This table presents the density of states near the Fermi level, density and mean nearest-neighbour distance of 12 crystals of space group R3m. The values were computed with PBEsol using VASP 6.6.1. The column for mean atomic mass follows from the formula of each crystal and does not depend on the calculations.

\begin{tabular}{lrrrr}
\hline
crystal & DOS within 0.2 eV of the Fermi level (states/eV per atom) & mean atomic mass (u) & density (g/cm³) & mean nearest-neighbour distance (Å) \\
\hline
GaCuO2 & 0.4 & 41 & 5.777 & 1.90 \\
ZrNbSn2O6 & 0.4 & 52 & 6.150 & 2.08 \\
BaNb3O6 & 0.3 & 51 & 7.002 & 2.12 \\
ZrHf4CN4 & 0.3 & 87 & 12.493 & 2.25 \\
Zr3HfC3N & 0.2 & 63 & 8.397 & 2.29 \\
Ta5AlSiC3 & 0.3 & 100 & 12.492 & 2.29 \\
TlAuP2 & 0.6 & 116 & 8.150 & 2.44 \\
Al2NiCu4Ag & 0.3 & 59 & 7.862 & 2.48 \\
AlIn3Bi2P2 & 0.2 & 106 & 5.940 & 2.64 \\
GaInSb2 & 0.0 & 107 & 5.622 & 2.69 \\
AgPd2Sn & 0.3 & 110 & 11.099 & 2.72 \\
AgAu4PdSn2 & 0.3 & 155 & 14.257 & 2.81 \\
\hline
\end{tabular}

As a rule, those crystals whose mean nearest-neighbour distance is larger also have a mean atomic mass that is higher. An exception is Al2NiCu4Ag compared with Ta5AlSiC3. Its mean nearest-neighbour distance is larger: 2.48 Å versus 2.29 Å. Its mean atomic mass is lower: 59 u versus 100 u.